## Comparing density, formation energy and volume per atom across crystals of space group Pmc2_1

The following table covers 12 crystals of space group Pmc2_1. It shows their calculated density, formation energy and volume per atom, obtained with PBEsol in GPAW. Unlike the other columns, the mean atomic mass was not computed. It is simply read off from the formula.

```
crystal   density (g/cm³)  formation energy (eV/atom)  mean atomic mass (u)  volume per atom (Å³)
Al2CoPt             9.444                       -0.61                    77                 13.54
ZrAsP               6.262                       -1.00                    66                 17.42
GaNi2As             8.224                       -0.38                    66                 13.23
ScTaSiGe            8.240                       -0.61                    82                 16.46
CoCuSi2             6.049                       -0.32                    45                 12.26
VIrSi2              9.341                       -0.41                    75                 13.30
ScVSiGe             5.232                       -0.52                    49                 15.60
PdPtGe2            11.582                       -0.52                   112                 16.01
ScNbSiGe            5.986                       -0.70                    60                 16.54
Fe2SeS              7.209                       -0.31                    56                 12.83
Ti2SeS              5.430                       -1.36                    52                 15.81
ScVSi2              4.203                       -0.61                    38                 15.02
```

- The density and the mean atomic mass tend to move together. A crystal with a higher density usually has a higher mean atomic mass as well.
- CoCuSi2 and Ti2SeS go against this tendency. CoCuSi2 has the higher density of the two (6.049 g/cm³ and 5.430 g/cm³), but its mean atomic mass of 45 u is lower than that of Ti2SeS, which is 52 u.
- Why is Ti2SeS less dense than CoCuSi2 when its atoms are heavier? Its atoms take up more room, with 15.81 Å³ against 12.26 Å³. Density equals mean atomic mass divided by volume per atom, and here the volume wins.
- It helps to look at a subset. Among the crystals, 4 contain scandium. Their mean density is 5.915 g/cm³, against 7.943 g/cm³ for the remaining ones.
- PdPtGe2 has the highest density in the table, 11.582 g/cm³. At the other end, ScVSi2 has the lowest density, 4.203 g/cm³.